### Crystals of space group P-3m1 compared by band gaps

Listed below are 13 crystals of space group P-3m1 together with their band gaps, as calculated in GPAW 26.7.0 at the HSE06@PBE level. The geometries used here come from an earlier relaxation with PBE. Bear in mind that the mean atomic mass is a property of the formula alone and not an output of the calculations.

```
crystal     band gap (eV)  mean atomic mass (u)
Na5LiF6               8.4                 19.66
K5LiF6                8.0                 26.37
Ba3Hf2SnO9            5.9                 68.78
Na3Ta2NbO9            3.8                 44.52
Sr2H3I                3.0                 50.86
CsAu3O2               2.9                125.97
RbAu3O2               2.7                118.06
KAu3O2                2.6                110.33
Cs3Sb2Br9             2.6                 97.24
Cs3Sb2I9              2.0                127.45
AlIn2N3               1.9                 49.77
CdPb2Se3              1.0                127.29
GeSn2Te3              0.4                115.47
```

The band gap ranges from 0.4 eV for GeSn2Te3 up to 8.4 eV for Na5LiF6. As a general trend, a crystal with a larger band gap tends to have a lower mean atomic mass. One case running against this is CsAu3O2, whose band gap (2.9 eV) exceeds that of AlIn2N3 (1.9 eV) while its mean atomic mass (125.97 u) is higher than that of AlIn2N3 (49.77 u). The series KAu3O2 2.6 eV, RbAu3O2 2.7 eV, CsAu3O2 2.9 eV replaces one element by the next one down its group, and the band gap grows each time.